**Computed mean nearest-neighbour distances of selected crystals that contain aluminium**

The table lists the mean nearest-neighbour distances of 19 crystals that contain aluminium, calculated with HSE06 in VASP. The mean atomic mass is not a calculated result but follows directly from the chemical formula. It cannot be concluded from these calculations that all of the crystals can be made. Some have not been realized outside computation.

```json
[
  {"crystal": "AlAgHg2Te4 (I-42m)", "mean nearest-neighbour distance (Å)": 2.708, "mean atomic mass (u)": 130.8},
  {"crystal": "Nb6AlPb (Pm-3)", "mean nearest-neighbour distance (Å)": 2.600, "mean atomic mass (u)": 99.0},
  {"crystal": "Al3Pt2 (P-3m1)", "mean nearest-neighbour distance (Å)": 2.514, "mean atomic mass (u)": 94.2},
  {"crystal": "Nb6AlIn (Pm-3)", "mean nearest-neighbour distance (Å)": 2.586, "mean atomic mass (u)": 87.4},
  {"crystal": "AlTe (rock salt)", "mean nearest-neighbour distance (Å)": 2.905, "mean atomic mass (u)": 77.3},
  {"crystal": "MgAlSbTe (R3m)", "mean nearest-neighbour distance (Å)": 2.704, "mean atomic mass (u)": 75.2},
  {"crystal": "AlAgSe2 (R-3m)", "mean nearest-neighbour distance (Å)": 2.496, "mean atomic mass (u)": 73.2},
  {"crystal": "Al2SbAs (P-6m2)", "mean nearest-neighbour distance (Å)": 2.691, "mean atomic mass (u)": 62.7},
  {"crystal": "Al2TeS (P4/mmm)", "mean nearest-neighbour distance (Å)": 2.761, "mean atomic mass (u)": 53.4},
  {"crystal": "Al2Ru (Fddd)", "mean nearest-neighbour distance (Å)": 2.559, "mean atomic mass (u)": 51.7},
  {"crystal": "LaAl2BiO6 (P-3m1)", "mean nearest-neighbour distance (Å)": 1.957, "mean atomic mass (u)": 49.8},
  {"crystal": "AlInO2 (I4mm)", "mean nearest-neighbour distance (Å)": 1.981, "mean atomic mass (u)": 43.4},
  {"crystal": "Mg2AlAgS4 (Ama2)", "mean nearest-neighbour distance (Å)": 2.329, "mean atomic mass (u)": 39.0},
  {"crystal": "Al2Co (antifluorite)", "mean nearest-neighbour distance (Å)": 2.419, "mean atomic mass (u)": 37.6},
  {"crystal": "Li2LaAlO4 (C2/m)", "mean nearest-neighbour distance (Å)": 1.895, "mean atomic mass (u)": 30.5},
  {"crystal": "Al2BP3 (Imm2)", "mean nearest-neighbour distance (Å)": 2.116, "mean atomic mass (u)": 26.3},
  {"crystal": "ScAlN2 (P4/mmm)", "mean nearest-neighbour distance (Å)": 2.152, "mean atomic mass (u)": 25.0},
  {"crystal": "LiAlS2 (I-42d)", "mean nearest-neighbour distance (Å)": 2.302, "mean atomic mass (u)": 24.5},
  {"crystal": "Al4CN2O (I-42m)", "mean nearest-neighbour distance (Å)": 1.905, "mean atomic mass (u)": 20.5}
]
```

The mean nearest-neighbour distance ranges from 1.895 Å for Li2LaAlO4 to 2.905 Å for AlTe. With some exceptions, the crystals with a higher mean atomic mass are also those with a larger mean nearest-neighbour distance. One deviation concerns Al3Pt2 and Al2TeS: with 94.2 u against 53.4 u, Al3Pt2 has the higher mean atomic mass, yet its mean nearest-neighbour distance, 2.514 Å, is smaller than the 2.761 Å of Al2TeS.